### Computed mean nearest-neighbour distance, band gap and effective electron mass for crystals that contain nitrogen

Calculated with r2SCAN in GPAW 26.7.0, the mean nearest-neighbour distance, band gap and effective electron mass of 9 crystals that contain nitrogen are collected in the table below.

```
crystal	mean nearest-neighbour distance (Å)	band gap (eV)	electron mass (mₑ)
YScInN3 (Imm2)	2.2979	1.62	0.43
Hf5SiN8 (F-43m)	2.0058	1.47	0.32
GaN (wurtzite)	1.9634	2.32	0.18
YAl3N4 (P3m1)	1.9279	2.88	0.34
Al2GaN3 (P3m1)	1.9013	3.55	0.26
AlN (wurtzite)	1.8909	4.93	0.31
SrGe6N8 (Imm2)	1.8883	3.39	0.89
RbN3 (R-3m)	1.6329	4.47	0.94
NaCNO (R3m)	1.5032	5.01	0.63
```

The band gap and the mean nearest-neighbour distance tend to move in opposite directions: crystals with a larger band gap mostly show a smaller mean nearest-neighbour distance. Compare YScInN3 and Hf5SiN8. Although the band gap of YScInN3 is larger (1.62 eV against 1.47 eV), its mean nearest-neighbour distance (2.2979 Å) is larger than the 2.0058 Å of Hf5SiN8.

Nearly equal in band gap, at 4.93 eV and 5.01 eV, AlN and NaCNO still differ clearly in mean nearest-neighbour distance, at 1.8909 Å and 1.5032 Å. At 5.01 eV, the band gap of NaCNO is the largest in the set. That of Hf5SiN8, 1.47 eV, is the smallest.